**Data for crystals that contain caesium: calculated static permittivity, longitudinal speed of sound and transverse speed of sound**

We calculated the static permittivity, longitudinal speed of sound and transverse speed of sound of 14 crystals that contain caesium with PBEsol. The calculations were run in VASP, and the results are collected in the table below.

| crystal | static relative permittivity | longitudinal speed of sound (km/s) | transverse speed of sound (km/s) |
|---|---|---|---|
| Cs2AgAsCl6 (Fm-3m) | 13.2 | 3.55 | 1.79 |
| CsKB6H6 (F-43m) | 6.3 | 3.25 | 1.63 |
| CsRb5O6 (Imm2) | 6.4 | 3.19 | 1.57 |
| CsRbS3 (Cmc2_1) | 7.3 | 2.77 | 1.54 |
| CsRb3O4 (C2) | 6.6 | 3.12 | 1.49 |
| CsInSe2 (I4/mcm) | 8.8 | 2.63 | 1.48 |
| CsRbSnCl6 (F-43m) | 7.3 | 2.47 | 1.39 |
| CsKPdF6 (F-43m) | 11.3 | 2.61 | 1.33 |
| CsNbF6 (R-3) | 6.4 | 2.23 | 1.33 |
| CsRbIBr (I4/mmm) | 8.6 | 2.36 | 1.31 |
| Cs2SnCl6 (Fm-3m) | 6.1 | 2.32 | 1.31 |
| Cs2SnBr5Cl (I4mm) | 6.9 | 2.10 | 1.19 |
| CsLiO (Cmcm) | 10.3 | 2.87 | 1.17 |
| Cs2HgTe (Heusler) | 14.4 | 1.99 | 1.09 |

For these crystals the static permittivity and the transverse speed of sound appear unrelated, at least in any way that is clear from the table.